The density of states near the Fermi level, volume per atom and Fermi velocity of crystals that contain tungsten, calculated

The table gives density of states near the Fermi level, volume per atom and Fermi velocity for 10 crystals that contain tungsten, calculated with rev-vdW-DF2 in CP2K. The mean atomic mass comes from the formula, not from the calculations.

```
crystal,structure,DOS within 0.2 eV of the Fermi level (states/eV per atom),volume per atom (Å³),mean atomic mass (u),mean Fermi velocity (×10⁵ m/s)
TaW2,Fmmm,0.5,16.45,182.88,7.73
TiW2,Fmmm,1.0,15.93,138.52,4.54
WP,wurtzite,0.7,16.32,107.41,4.37
WGe2,I4/mmm,0.3,15.65,109.70,4.64
WN,wurtzite,0.7,11.70,98.92,4.01
AlW2,Fmmm,0.5,15.60,131.55,5.63
CuW,P4/mmm,0.8,13.94,123.69,4.89
TaW2,I4/mmm,0.4,16.47,182.88,7.83
WMo,Cmmm,0.5,15.84,139.90,7.66
AgW3,P2/m,0.6,16.24,164.85,3.80
```

The volume per atom and the mean atomic mass broadly rise together in this table. WP and AlW2 are an exception. The volume per atom of WP, 16.32 Å³, exceeds that of AlW2, 15.60 Å³, yet the mean atomic mass of WP is lower: 107.41 u against 131.55 u.